Here the calculated band gaps are shown for 9 crystals that contain chlorine. The values come from LDA calculations carried out in Elk. Before these calculations, the structures had been relaxed with a different method, PBE. The mean atomic mass follows from the formula of each crystal, so it is known before any calculation is run.

```
crystal,structure,mean atomic mass (u),band gap (eV)
NaCl,rock salt,29.2,4.6
SrCaNCl,R3m,44.3,2.0
Rb2TeCl6,Fm-3m,56.8,2.5
Zr2NCl,P-6m2,58.0,0.0
Rb2WCl6,Fm-3m,63.1,0.0
AgCl,wurtzite,71.7,1.0
GaHgS2Cl,P2/m,74.0,0.4
BiClO,P4/nmm,86.8,2.5
Cs3Br2Cl,P-6m2,99.0,4.0
```

For these crystals, the band gap does not follow the mean atomic mass in any clear way.